### Computed net spin moment per atom, volume per atom and formation energy of crystals that contain vanadium

Below are net spin moment per atom, volume per atom and formation energy of 13 crystals that contain vanadium, calculated with r2SCAN using VASP. Mean atomic masses come straight from the formulas, not from the calculations.

| crystal | structure | net moment per atom (μB) | volume per atom (Å³) | mean atomic mass (u) | formation energy (eV/atom) |
|---|---|---|---|---|---|
| TiVO4 | Pnc2 | 0.17 | 9.96 | 27 | −2.9843 |
| Zr3V2MoSi3 | Amm2 | 0.44 | 16.74 | 62 | −0.7321 |
| V2NiPt5Si8 | Pm | 0.23 | 14.52 | 85 | −0.5609 |
| HfTiV2O8 | P1 | 0.17 | 10.49 | 38 | −3.1088 |
| Ti2NbVO8 | Pmmm | 0.14 | 10.72 | 31 | −3.0530 |
| ZrVSiC | R3m | 0.19 | 13.92 | 46 | −0.5284 |
| RbVBr3 | P6_3/mmc | 0.60 | 31.04 | 75 | −1.7017 |
| ZrHf2VO8 | Cmmm | 0.08 | 11.86 | 52 | −3.4968 |
| V2IrRuO6 | R3 | 0.30 | 10.32 | 49 | −1.7519 |
| VZnO3 | Cmcm | 0.20 | 13.99 | 33 | −2.2595 |
| HfNbV2N4 | P4/mmm | 0.48 | 10.35 | 54 | −1.4338 |
| SrVO3 | cubic perovskite | 0.20 | 11.38 | 37 | −3.0630 |
| Ca2TiVO6 | P4/mmm | 0.10 | 11.17 | 27 | −3.2204 |

On the whole, net spin moment per atom follows formation energy: where the formation energy is higher, the net spin moment per atom tends to be larger. ZrVSiC and RbVBr3 go against this: ZrVSiC has the higher formation energy of the two (−0.5284 eV/atom against −1.7017 eV/atom), yet its net spin moment per atom is smaller, 0.19 μB against 0.60 μB. Of all entries, RbVBr3 has the largest net spin moment per atom (0.60 μB) and ZrHf2VO8 the smallest (0.08 μB).

Some of these crystals exist only on paper, and calculations like these cannot show which ones can be made.